## Lattice parameter a and formation energy for crystals of space group R32 that contain ruthenium

For 6 crystals of space group R32 that contain ruthenium I ran MACE-MPA-0 calculations in MACE. The table gives the resulting lattice parameter a and formation energy. The mean atomic mass is not a calculated result. It follows from the formula.

| crystal | mean atomic mass (u) | a (Å) | formation energy (eV/atom) |
|---|---|---|---|
| PtRu2 | 132 | 4.745 | 0.06 |
| IrRu5 | 116 | 4.732 | −0.03 |
| CaHfRu2O6 | 52 | 5.667 | −2.00 |
| CaRu2SnO6 | 46 | 5.634 | −1.48 |
| CaZrRu2O6 | 43 | 5.701 | −1.99 |
| CaTiRu2O6 | 39 | 5.485 | −1.83 |

The lattice parameter a is largest for CaZrRu2O6, with 5.701 Å, and smallest for IrRu5, with 4.732 Å. A higher formation energy tends to go with a smaller lattice parameter a, though not in every case. PtRu2 and IrRu5 go against this. PtRu2 has the higher formation energy (0.06 eV/atom against −0.03 eV/atom), yet its lattice parameter a is larger: 4.745 Å against 4.732 Å. Along CaTiRu2O6 5.485 Å, CaZrRu2O6 5.701 Å, CaHfRu2O6 5.667 Å, where only one element changes down its group, the lattice parameter a changes direction.